We report here the bulk modulus, lattice parameter a and shear modulus of 6 crystals with the fcc structure. Each value comes from a PBE+D3(BJ) calculation run in VASP.

| crystal | bulk modulus (GPa) | a (Å) | shear modulus (GPa) |
|---|---|---|---|
| Cu | 165.3 | 3.57 | 61.94 |
| Al | 87.5 | 3.98 | 35.48 |
| Cd | 55.4 | 4.40 | 5.56 |
| Ba | 8.4 | 6.23 | 4.29 |
| K | 4.1 | 6.51 | 1.43 |
| Cs | 2.1 | 7.62 | 0.76 |

Without exception, the order of the crystals by shear modulus runs opposite to their order by lattice parameter a. The lattice parameter a ranges from 3.57 Å for Cu to 7.62 Å for Cs.